The following table gives densities for 9 crystals of space group P4mm, as calculated by the unnamed code at the r2SCAN level. The mean atomic mass listed for each crystal follows directly from its formula.

```
crystal      density (g/cm³)  mean atomic mass (u)
Ta2Pt3Ir3B2           17.288                154.54
Ta2CrWN2              14.803                104.29
Hf2Si2PI               7.859                 95.17
InBiO2                 8.011                 88.95
Hf2Si2SeS              8.178                 87.36
Al3NiPtRu              9.185                 72.63
ZrNb2Pb3O9             8.323                 69.51
CdSnO2                 6.316                 65.78
CsNbO3                 5.035                 54.76
```

- Density: maximum 17.288 g/cm³ for Ta2Pt3Ir3B2, minimum 5.035 g/cm³ for CsNbO3.
- Crystals with a higher density tend to have a higher mean atomic mass.
- The tendency does not hold for Al3NiPtRu compared with Hf2Si2PI. Although Al3NiPtRu has the higher density (9.185 g/cm³, against 7.859 g/cm³ for Hf2Si2PI), its mean atomic mass of 72.63 u is lower than the 95.17 u of Hf2Si2PI.
- Hf2Si2PI is less dense than Al3NiPtRu even though its atoms are heavier. The reason is that they take up more room: 20.1 Å³ per atom against 13.1 Å³.
- The 4 crystals that contain oxygen have a mean density of 6.921 g/cm³. For the others, the mean is 11.463 g/cm³.